# Calculated mean nearest-neighbour distance and interlayer binding energy for sheets that contain iodine

The 9 sheets that contain iodine in the table come with their mean nearest-neighbour distance and interlayer binding energy. These are PBE+D3(BJ) results from VASP 6.6.1.

```
crystal	form	mean nearest-neighbour distance (Å)	binding energy of the two layers (J/m²)
CuI	turned 180°, I over I	2.59	0.22
LaLuGeI2	turned 180°, I over Ge	3.03	0.25
Ce2TeI2	parallel, I over Ce	3.15	0.26
Al2GePbI2	turned 180°, I over Al	2.83	0.27
Cd2AsI	parallel, I over a hollow	2.69	0.28
NiICl	turned 180°, Cl over Ni	2.53	0.29
Zn2PI	turned 180°, I over I	2.41	0.31
Hf2IBrN2	turned 180°, I over N	2.41	0.33
NbIN	parallel, I over I	2.35	0.39
```

The mean nearest-neighbour distance ranges from 2.35 Å for NbIN to 3.15 Å for Ce2TeI2. On the whole, the mean nearest-neighbour distance is smaller in crystals whose interlayer binding energy is higher. Compare Ce2TeI2 (interlayer binding energy 0.26 J/m², mean nearest-neighbour distance 3.15 Å) with CuI (interlayer binding energy 0.22 J/m², mean nearest-neighbour distance 2.59 Å). Here the crystal with the higher interlayer binding energy has the larger mean nearest-neighbour distance.